Each of the 6 crystals of the CsCl type below is given with its lattice parameter a and maximum zone-centre phonon frequency without LO shift. These were calculated with AM05 in VASP 6.6.1.

```
crystal   a (Å)  max. phonon at Γ, no LO shift (cm⁻¹)
CdCu     3.1383                                170.69
YAu      3.5520                                104.69
BaHg     4.1144                                 72.48
YZn      3.5280                                149.57
TiFe     2.9138                                254.92
LiAg     3.1150                                341.00
```

BaHg has the largest lattice parameter a in the table, 4.1144 Å. TiFe has the smallest lattice parameter a, 2.9138 Å. The lattice parameter a and the maximum zone-centre phonon frequency without LO shift tend to run opposite. A larger lattice parameter a usually comes with a lower maximum zone-centre phonon frequency without LO shift. This does not hold for LiAg and TiFe. LiAg has the larger lattice parameter a of the two, 3.1150 Å against 2.9138 Å. Its maximum zone-centre phonon frequency without LO shift of 341.00 cm⁻¹ is higher than the 254.92 cm⁻¹ of TiFe. Compare CdCu and LiAg. Their lattice parameter a is almost equal (3.1383 Å and 3.1150 Å), but their maximum zone-centre phonon frequency without LO shift is not (170.69 cm⁻¹ and 341.00 cm⁻¹).